In this example, 6 crystals that contain thallium are compared. Their band gap, mean nearest-neighbour distance, minimum optical phonon frequency and density were calculated with rev-vdW-DF2, using CP2K.

| crystal | structure | band gap (eV) | mean nearest-neighbour distance (Å) | min. optical phonon at Γ (cm⁻¹) | density (g/cm³) |
|---|---|---|---|---|---|
| Y3TlC | Pm-3m | 0.000 | 2.65 | 78.8 | 6.832 |
| CsRbTlBiCl6 | F-43m | 1.872 | 3.02 | -54.0 | 3.755 |
| CsRbYTlCl6 | F-43m | 3.955 | 2.93 | -57.1 | 3.345 |
| Sc3TlC | Pm-3m | 0.000 | 2.45 | 118.9 | 6.278 |
| CsRbTlSbCl6 | F-43m | 1.347 | 2.97 | -52.2 | 3.483 |
| Ba2TlPCl2 | P-6m2 | 0.495 | 3.23 | 23.9 | 4.571 |

For the 3 crystals that contain rubidium, the band gap averages 2.391 eV. The remaining crystals average 0.165 eV. It can be seen that minimum optical phonon frequency and band gap mostly run in opposite directions: the crystals with a higher minimum optical phonon frequency usually have a smaller band gap. By convention, imaginary phonon frequencies are listed here as negative numbers. If one of them appears, it is concluded that the structure is not stable in the form given.